Band gaps of crystals that contain oxygen

Using VASP 6.6.1 at the HSEsol level, the band gaps were computed for 11 crystals that contain oxygen, and the table below reports them. The structures used here were relaxed beforehand with PBE, a separate method from the one used for the properties. The mean atomic mass is not a calculated result. It follows directly from the chemical formula.

\begin{tabular}{lrrr}
\hline
crystal & structure & band gap (eV) & mean atomic mass (u) \\
\hline
Mg3SeO2 & P-3m1 & 0.000 & 30.65 \\
TiO2 & I4\_1/amd & 3.535 & 26.62 \\
HfTiPb2O6 & Fm-3m & 3.861 & 73.68 \\
BaZrAl2O6 & R32 & 4.455 & 37.85 \\
GeCO4 & C2 & 4.460 & 24.77 \\
LaScO3 & I4/mcm & 4.644 & 46.37 \\
Si2GeSnO8 & P1 & 4.694 & 31.29 \\
LaY2ScO6 & P3m1 & 5.088 & 45.77 \\
HfO2 & I4\_1/amd & 5.948 & 70.16 \\
LaYAl2O6 & R32 & 6.167 & 37.78 \\
AlPO4 & C222\_1 & 7.255 & 20.33 \\
\hline
\end{tabular}

The largest band gap in this set belongs to AlPO4 (7.255 eV), and the smallest band gap belongs to Mg3SeO2 (0.000 eV). Sorting the table by mean atomic mass does not bring the band gap into any recognisable order. If the crystals that contain aluminium are taken separately, their 3 values of band gap average 5.959 eV, whereas the others average 4.029 eV.

The calculations say nothing about whether each of these crystals can be made, and a number of them exist only on paper.